Calculations with PBEsol in the unnamed plane-wave code gave the ionisation energy, electron affinity and minimum direct gap for 9 films with (110) faces, which are tabulated below.

```
crystal       crystal structure                     film  ionisation energy (eV)  electron affinity (eV)  minimum direct gap (eV)
Mg3ZnO4(110)                  –  12 Å, Zn at the surface                    5.77                     4.5                    1.369
GaN(110)            zinc blende                    9.5 Å                    5.84                     4.2                    1.657
GaAlSb2(110)              I-42d                    4.3 Å                    4.99                     3.8                    1.346
Pb2SeS(110)                P4mm                   12.3 Å                    4.43                     3.4                    0.981
GaAlN2(110)              P4/mmm                    4.1 Å                    4.48                     3.3                    2.049
PbSe(110)             rock salt                    4.4 Å                    4.82                     3.3                    1.722
SrGeF6(110)               Fm-3m                    5.9 Å                    8.54                     3.0                    5.529
SrF2(110)              fluorite                    4.1 Å                    7.09                     1.1                    5.952
C(110)                  diamond         18.9 Å, H-capped                    2.95                     1.0                    1.995
```

The electron affinity tended to fall as the minimum direct gap rose. One deviation concerned Mg3ZnO4(110) and Pb2SeS(110). Although Mg3ZnO4(110) had the larger minimum direct gap, with 1.369 eV against 0.981 eV, its electron affinity (4.5 eV) was larger than that of Pb2SeS(110) (3.4 eV). SrGeF6(110) and C(110) also departed from the trend. Although the minimum direct gap of SrGeF6(110) (5.529 eV) was larger than that of C(110) (1.995 eV), the electron affinity of SrGeF6(110) was larger, at 3.0 eV compared with 1.0 eV. The extremes of the minimum direct gap were 5.952 eV for SrF2(110) and 0.981 eV for Pb2SeS(110).